**Calculated defect formation energy and maximum shift of a host atom of sulfur interstitials in crystals that contain sulfur**

Listed below are 6 sulfur interstitials in crystals that contain sulfur together with their defect formation energy and maximum shift of a host atom, as calculated with r2SCAN+D3(BJ) using the unnamed code.

```json
[
  {"crystal": "Hf4TaTe4S6", "crystal structure": "P-3m1", "defect": "S interstitial, cell of 46 atoms", "defect formation energy (eV)": 2.869, "max. shift of a host atom (Å)": 0.4},
  {"crystal": "TaNb3Se4S4", "crystal structure": "P3m1", "defect": "S interstitial, cell of 37 atoms", "defect formation energy (eV)": 1.706, "max. shift of a host atom (Å)": 0.3},
  {"crystal": "TiNb2PtS8", "crystal structure": "P3m1", "defect": "S interstitial, cell of 37 atoms", "defect formation energy (eV)": 1.548, "max. shift of a host atom (Å)": 0.5},
  {"crystal": "Hf2SeS3", "crystal structure": "P3m1", "defect": "S interstitial, cell of 25 atoms", "defect formation energy (eV)": 1.328, "max. shift of a host atom (Å)": 1.0},
  {"crystal": "Mo2SBr2", "crystal structure": "Cmcm", "defect": "S interstitial, cell of 31 atoms", "defect formation energy (eV)": 1.059, "max. shift of a host atom (Å)": 1.5},
  {"crystal": "Sb6Te4Se4S", "crystal structure": "Cm", "defect": "S interstitial, cell of 31 atoms", "defect formation energy (eV)": 0.974, "max. shift of a host atom (Å)": 0.9}
]
```

Of all entries, the S interstitial in Hf4TaTe4S6 shows the highest defect formation energy and the S interstitial in Sb6Te4Se4S the lowest, with values of 2.869 eV and 0.974 eV. In general, a larger maximum shift of a host atom goes with a lower defect formation energy, although the trend is not strict. One counterexample is the S interstitial in Hf4TaTe4S6, whose maximum shift of a host atom of 0.4 Å is larger than that of the S interstitial in TaNb3Se4S4 (0.3 Å). Its defect formation energy of 2.869 eV is nevertheless higher than the 1.706 eV found for the S interstitial in TaNb3Se4S4.